**Crystals that contain bismuth, density, basal-plane lattice thermal conductivity at 300 K and volume per atom**

This entry lists 8 crystals that contain bismuth together with their density, basal-plane lattice thermal conductivity at 300 K and volume per atom, which I obtained from PET-OMat-S calculations in UPET. The column with mean atomic mass is taken from the formula, not from any calculation.

```
crystal,density (g/cm³),basal-plane lattice thermal conductivity at 300 K (W/(m K)),mean atomic mass (u),volume per atom (Å³)
BiVO4 (I4_1/amd),6.034,1.47,54,14.86
YBi2ClO4 (P4/mmm),7.298,7.47,76,17.24
SrMg2Bi2 (P-3m1),5.596,3.39,111,32.89
AlGaBi2 (R3m),6.327,10.81,129,33.77
SrBi2O6 (P-31m),6.615,5.44,67,16.78
B2BiAs (P-4m2),7.331,145.54,76,17.30
In3BiP2 (I-4m2),5.566,4.61,103,30.60
YBi2IO4 (P4/mmm),7.657,6.29,87,18.92
```

The basal-plane lattice thermal conductivity at 300 K ranges from 1.47 W/(m K) for BiVO4 to 145.54 W/(m K) for B2BiAs. I see the density and the basal-plane lattice thermal conductivity at 300 K rising together in most cases: a crystal with a higher density usually has a higher basal-plane lattice thermal conductivity at 300 K. Compare BiVO4 with In3BiP2: the first has the higher density (6.034 g/cm³ against 5.566 g/cm³) and still the lower basal-plane lattice thermal conductivity at 300 K (1.47 W/(m K) against 4.61 W/(m K)). A further exception appears when I compare YBi2IO4 with AlGaBi2. YBi2IO4 has the higher density of the two, 7.657 g/cm³ against 6.327 g/cm³, yet the basal-plane lattice thermal conductivity at 300 K of YBi2IO4 is lower, with 6.29 W/(m K) against 10.81 W/(m K) for AlGaBi2.